**Results for crystals that contain zirconium: density of states near the Fermi level and Fermi velocity**

The table lists the density of states near the Fermi level and Fermi velocity of 7 crystals that contain zirconium, calculated with LDA+SOC in FLEUR. The geometries used here come from an earlier relaxation with PBEsol. Unlike the other columns, the mean atomic mass is fixed by the formula alone.

```json
[
  {"crystal": "ZrN", "structure": "rock salt", "mean atomic mass (u)": 52.62, "DOS within 0.2 eV of the Fermi level (states/eV per atom)": 0.330, "mean Fermi velocity (×10⁵ m/s)": 10.2},
  {"crystal": "ZrNbCN", "structure": "P4/mmm", "mean atomic mass (u)": 52.54, "DOS within 0.2 eV of the Fermi level (states/eV per atom)": 0.358, "mean Fermi velocity (×10⁵ m/s)": 7.9},
  {"crystal": "ZrRu", "structure": "CsCl type", "mean atomic mass (u)": 96.15, "DOS within 0.2 eV of the Fermi level (states/eV per atom)": 0.308, "mean Fermi velocity (×10⁵ m/s)": 6.3},
  {"crystal": "ZrCd2", "structure": "I4/mmm", "mean atomic mass (u)": 105.35, "DOS within 0.2 eV of the Fermi level (states/eV per atom)": 0.606, "mean Fermi velocity (×10⁵ m/s)": 5.6},
  {"crystal": "ZrN", "structure": "NiAs type", "mean atomic mass (u)": 52.62, "DOS within 0.2 eV of the Fermi level (states/eV per atom)": 0.376, "mean Fermi velocity (×10⁵ m/s)": 4.6},
  {"crystal": "ZrAg2", "structure": "I4/mmm", "mean atomic mass (u)": 102.32, "DOS within 0.2 eV of the Fermi level (states/eV per atom)": 0.538, "mean Fermi velocity (×10⁵ m/s)": 2.5},
  {"crystal": "ZrAu2", "structure": "I4/mmm", "mean atomic mass (u)": 161.72, "DOS within 0.2 eV of the Fermi level (states/eV per atom)": 0.553, "mean Fermi velocity (×10⁵ m/s)": 2.4}
]
```

Crystals with a higher density of states near the Fermi level mostly have a higher mean atomic mass as well. Compare ZrNbCN and ZrRu. The density of states near the Fermi level is 0.358 states/eV per atom for ZrNbCN and 0.308 states/eV per atom for ZrRu, and the mean atomic mass is 52.54 u for ZrNbCN and 96.15 u for ZrRu. The crystal with the higher density of states near the Fermi level thus has the lower mean atomic mass, against the tendency. Of all entries, ZrCd2 has the highest density of states near the Fermi level (0.606 states/eV per atom). The lowest belongs to ZrRu (0.308 states/eV per atom). For the 3 crystals that contain nitrogen, the mean density of states near the Fermi level is 0.355 states/eV per atom, compared with 0.501 states/eV per atom for the others.